### Defect formation energy, maximum shift of a host atom and outward shift of the neighbours of silicon vacancies in crystals that contain carbon

Below are the defect formation energy, maximum shift of a host atom and outward shift of the neighbours of 8 silicon vacancies in crystals that contain carbon. The values come from r2SCAN calculations done in the unnamed plane-wave code, not from measurement.

```json
[
  {"crystal": "Nb2Si3C5", "crystal structure": "Imm2", "defect": "Si vacancy (site 1 of 2), cell of 29 atoms", "defect formation energy (eV)": 2.58, "max. shift of a host atom (Å)": 0.4, "mean outward shift of neighbours (Å)": 0.3},
  {"crystal": "TiSiC2", "crystal structure": "R3m", "defect": "Si vacancy (site 2 of 4), cell of 47 atoms", "defect formation energy (eV)": 5.89, "max. shift of a host atom (Å)": 1.7, "mean outward shift of neighbours (Å)": 1.3},
  {"crystal": "Si4GeC3", "crystal structure": "Amm2", "defect": "Si vacancy (next to 4 C), cell of 47 atoms", "defect formation energy (eV)": 3.23, "max. shift of a host atom (Å)": 0.4, "mean outward shift of neighbours (Å)": 0.4},
  {"crystal": "Si2Pb3C", "crystal structure": "I-4m2", "defect": "Si vacancy, cell of 29 atoms", "defect formation energy (eV)": -0.59, "max. shift of a host atom (Å)": 0.4, "mean outward shift of neighbours (Å)": -0.3},
  {"crystal": "Si4GeC2", "crystal structure": "R3m", "defect": "Si vacancy (site 4 of 8), cell of 41 atoms", "defect formation energy (eV)": -0.14, "max. shift of a host atom (Å)": 0.5, "mean outward shift of neighbours (Å)": 0.0},
  {"crystal": "Si3GeSn2C4", "crystal structure": "P3m1", "defect": "Si vacancy (next to 4 C), cell of 39 atoms", "defect formation energy (eV)": 4.42, "max. shift of a host atom (Å)": 0.3, "mean outward shift of neighbours (Å)": 0.3},
  {"crystal": "TaSi3C4", "crystal structure": "Cm", "defect": "Si vacancy (site 1 of 3), cell of 23 atoms", "defect formation energy (eV)": 1.64, "max. shift of a host atom (Å)": 0.2, "mean outward shift of neighbours (Å)": 0.1},
  {"crystal": "SiC", "crystal structure": "R3m", "defect": "Si vacancy (site 2 of 5), cell of 69 atoms", "defect formation energy (eV)": 8.05, "max. shift of a host atom (Å)": 0.2, "mean outward shift of neighbours (Å)": 0.2}
]
```

- At the top of the range in defect formation energy sits the Si vacancy in SiC with 8.05 eV, and at the bottom the Si vacancy in Si2Pb3C with -0.59 eV.
- The defect formation energy and the outward shift of the neighbours broadly follow each other in this table: where one is higher, the other is mostly larger.
- An example that does not fit is the Si vacancy in SiC, whose defect formation energy (8.05 eV) is higher than that of the Si vacancy in Si4GeC3 (3.23 eV), although its outward shift of the neighbours (0.2 Å) is smaller than that of the Si vacancy in Si4GeC3 (0.4 Å).

The defects are neutral, and their energies are for atoms exchanged with the pure elements.